# Computed band gap and mean nearest-neighbour distance of selected films that contain gallium

The table lists the band gap and mean nearest-neighbour distance of 7 films that contain gallium, calculated with PBE in VASP 6.6.1.

| crystal | crystal structure | film | band gap (eV) | mean nearest-neighbour distance (Å) |
|---|---|---|---|---|
| Al4GaN5(10-10) | – | 14 Å, Ga at the surface | 2.436 | 1.873 |
| Al4GaSb4As(010) | Cm | 4.3 Å | 1.463 | 2.560 |
| Ga2InSb2P(11-20) | P3m1 | 4.3 Å | 1.317 | 2.524 |
| AlGaSbP(11-20) | P3m1 | 8.3 Å | 1.182 | 2.436 |
| Ga5Sb2As3(100) | C2 | 14.1 Å | 0.709 | 2.552 |
| GaInSbAs(010) | Pmm2 | 6.6 Å | 0.000 | 2.655 |
| Lu2Al3Ga3(111) | – | 10 Å, Al at the surface | 0.000 | 2.930 |

Among the entries, the largest mean nearest-neighbour distance belongs to Lu2Al3Ga3(111), at 2.930 Å, and the smallest to Al4GaN5(10-10), at 1.873 Å. Crystals with a larger band gap tend to have a smaller mean nearest-neighbour distance. Comparing Al4GaSb4As(010) with AlGaSbP(11-20) gives a counterexample. The band gap of Al4GaSb4As(010) (1.463 eV) exceeds that of AlGaSbP(11-20) (1.182 eV), while the mean nearest-neighbour distance of Al4GaSb4As(010) (2.560 Å) is larger than that of AlGaSbP(11-20) (2.436 Å).